Formation energy, volume per atom, Young's modulus and maximum zone-centre phonon frequency without LO shift in a set of crystals of space group C2/m

What follows is a table of formation energy, volume per atom, Young's modulus and maximum zone-centre phonon frequency without LO shift for 8 crystals of space group C2/m, computed with SevenNet-0 in SevenNet.

```
crystal     formation energy (eV/atom)  volume per atom (Å³)  Young's modulus (GPa)  max. phonon at Γ, no LO shift (cm⁻¹)
Mg2Sb2O7                       -1.8521                14.271                  87.45                                880.08
Sr4GeSnO8                      -2.4345                14.359                 140.50                                701.79
ZrHfCo4Si4                     -0.8123                13.485                 149.47                                460.53
Li2VFeS4                       -0.8937                14.958                  56.27                                296.43
MnFe2CoNi8                     -0.0378                11.121                 154.55                                289.82
Ta8Nb2Ge5                      -0.1375                18.012                  96.29                                255.55
Fe2PdPt                        -0.1182                13.892                 149.02                                233.53
ReW7                           -0.0316                16.075                 102.09                                134.05
```

The highest Young's modulus in the table belongs to MnFe2CoNi8 at 154.55 GPa, and the lowest to Li2VFeS4 at 56.27 GPa. Crystals with a larger volume per atom mostly have a lower Young's modulus, though not in every case. An exception shows up with Ta8Nb2Ge5, whose volume per atom of 18.012 Å³ is larger than that of Li2VFeS4 (14.958 Å³). Its Young's modulus, 96.29 GPa, is nonetheless higher than the 56.27 GPa of Li2VFeS4.